# Crystals of space group P2_1 and their minimum direct gap, density and volume per atom

Here we collect the minimum direct gap, density and volume per atom of 15 crystals of space group P2_1. The values come from calculations with PBE, run in Quantum ESPRESSO. The formula alone gives the mean atomic mass. No calculation is needed for it.

| crystal | minimum direct gap (eV) | density (g/cm³) | mean atomic mass (u) | volume per atom (Å³) |
|---|---|---|---|---|
| CsBiP2Se6 | 1.974 | 4.544 | 87.8 | 32.07 |
| RbBiP2Se6 | 1.948 | 4.515 | 83.0 | 30.53 |
| NaBiP2Se6 | 1.833 | 4.753 | 76.8 | 26.82 |
| LiAgGeS3 | 1.574 | 3.591 | 47.3 | 21.86 |
| Hf2S3O | 1.659 | 6.764 | 78.2 | 19.20 |
| AlPO4 | 5.536 | 2.088 | 20.3 | 16.17 |
| Co2SbAsS2 | 0.702 | 6.689 | 63.1 | 15.67 |
| Al2GaSbN2 | 1.125 | 4.954 | 45.6 | 15.28 |
| Al2GaAsN2 | 2.007 | 4.425 | 37.8 | 14.17 |
| Al2GaPN2 | 2.576 | 3.703 | 30.4 | 13.65 |
| SiGeN2O | 3.644 | 3.641 | 28.9 | 13.20 |
| YAlGaN3 | 2.591 | 4.810 | 37.9 | 13.10 |
| YNbO4 | 3.127 | 5.543 | 41.0 | 12.27 |
| YTaO4 | 3.461 | 7.634 | 55.6 | 12.10 |
| SiCO4 | 6.470 | 2.614 | 17.3 | 11.02 |

SiCO4 has the largest minimum direct gap in the table, 6.470 eV. Co2SbAsS2 has the smallest, 0.702 eV. The minimum direct gap tends to fall as the mean atomic mass rises. When the mean atomic mass is higher, the minimum direct gap is mostly smaller. CsBiP2Se6 and Al2GaSbN2 break the pattern. The mean atomic mass is 87.8 u for CsBiP2Se6 and 45.6 u for Al2GaSbN2. The minimum direct gap is 1.974 eV for CsBiP2Se6 and 1.125 eV for Al2GaSbN2, so that of CsBiP2Se6 is larger. Crystals that contain oxygen number 6. On average their minimum direct gap is 3.983 eV, against 1.814 eV for the others. Along Al2GaPN2 2.576 eV, Al2GaAsN2 2.007 eV, Al2GaSbN2 1.125 eV, only one element is replaced, each time by the next one down its group. Each step lowers the minimum direct gap.